### Calculation record: distance to the site's neighbours, density of states near the Fermi level and change in volume per atom of sulfur-doped crystals

Listed below are 9 sulfur-doped crystals with their distance to the site's neighbours, density of states near the Fermi level and change in volume per atom, calculated in the unnamed plane-wave code at the PBE level.

| crystal | crystal structure | defect | mean distance to neighbours (Å) | DOS within 0.4 eV of the Fermi level (states/eV per atom) | change in volume (%) |
|---|---|---|---|---|---|
| Si6GeC5 | Cm | S-doped, cell of 36 atoms | 2.18 | 0.1 | 3.66 |
| Hf3NbC4 | R-3m | S-doped, cell of 32 atoms | 2.47 | 0.2 | 2.39 |
| Re2C | P6_3/mmc | S-doped, cell of 24 atoms | 2.27 | 0.3 | 2.75 |
| Zr4HfTiN6 | Cm | S-doped, cell of 36 atoms | 2.45 | 0.3 | 2.89 |
| Sn4As3P | Pm-3m | S-doped, cell of 32 atoms | 2.95 | 0.4 | 0.56 |
| HfTi2N3 | P2/m | S-doped, cell of 24 atoms | 2.38 | 0.4 | 4.59 |
| FeNiB2 | Pmn2_1 | S-doped, cell of 32 atoms | 2.17 | 0.5 | 3.19 |
| WN | wurtzite | S-doped, cell of 36 atoms | 2.48 | 0.6 | 2.68 |
| MnNiP | P-62m | S-doped, cell of 27 atoms | 2.44 | 0.7 | 0.70 |

In the table, the change in volume per atom of S-doped HfTi2N3 (4.59 %) is the largest, and that of S-doped Sn4As3P (0.56 %) the smallest. The distance to the site's neighbours and the change in volume per atom tend to move in opposite directions: where the distance to the site's neighbours is larger, the change in volume per atom is mostly smaller. Compared with S-doped FeNiB2, S-doped HfTi2N3 has a larger distance to the site's neighbours (2.38 Å against 2.17 Å) but a change in volume per atom that is larger (4.59 % against 3.19 %). This pair runs against the tendency. The comparison of S-doped WN with S-doped MnNiP gives a further exception. Although the distance to the site's neighbours of S-doped WN is larger (2.48 Å against 2.44 Å), its change in volume per atom is larger than that of S-doped MnNiP (2.68 % against 0.70 %). For S-doped Zr4HfTiN6 and S-doped MnNiP, the distance to the site's neighbours nearly coincides (2.45 Å, 2.44 Å), while the change in volume per atom separates them (2.89 %, 0.70 %). Splitting the table gives 3 crystals that contain nitrogen, with a mean change in volume per atom of 3.39 %. The other crystals average 2.21 %.